**Calculated elastic constant C12, elastic constant C44 and shear modulus for crystals that contain germanium**

The table lists the elastic constant C12, elastic constant C44 and shear modulus of 19 crystals that contain germanium, calculated with PET-OMat-S in UPET.

| crystal | structure | C12 (GPa) | C44 (GPa) | shear modulus (GPa) |
|---|---|---|---|---|
| ZnGeAsP | R3m | 57.6 | 30 | 23.07 |
| Si3Ge2Sn2C3 | R3m | 56.8 | 53 | 59.40 |
| Na2Al2SiGe | P4mm | 27.4 | 23 | 22.25 |
| Ru6SiGe | P4/mmm | 193.7 | 27 | 38.48 |
| TiGeSnC | P3m1 | 59.1 | 26 | 26.60 |
| Si4GeSn5 | R3m | 27.8 | 24 | 24.76 |
| NiPtGe | I-4m2 | 155.6 | 43 | 32.89 |
| GeSnTeSe | R3m | 19.2 | 21 | 16.81 |
| SrMgGe | P-6m2 | 26.0 | 17 | 17.97 |
| TiAgGe | I4/mmm | 113.7 | 37 | 44.77 |
| CoRuSi2Ge2 | R-3m | 113.5 | 55 | 37.18 |
| FeCo3Ni3Ge | P4mm | 120.8 | 116 | 79.40 |
| GeS | rock salt | 15.5 | 23 | 37.45 |
| HfZn2Ge | P4/mmm | 81.0 | 45 | 44.23 |
| MnPtGe | P6_3/mmc | 136.2 | 24 | 30.68 |
| Si7Ge | P-4m2 | 26.9 | 70 | 58.79 |
| Si3Ge5Sn3C | P3m1 | 35.1 | 35 | 37.52 |
| Si3Ge5 | P-43m | 43.9 | 62 | 50.70 |
| Ni4Pd3SiGe4 | I4mm | 108.0 | 2 | 15.05 |

FeCo3Ni3Ge has the highest shear modulus in the table, 79.40 GPa, and Ni4Pd3SiGe4 has the lowest, 15.05 GPa. Crystals with a higher shear modulus mostly have a higher elastic constant C44 as well. GeS and ZnGeAsP break the pattern. The shear modulus is 37.45 GPa for GeS and 23.07 GPa for ZnGeAsP, yet the elastic constant C44 of GeS, 23 GPa, is lower than the 30 GPa of ZnGeAsP.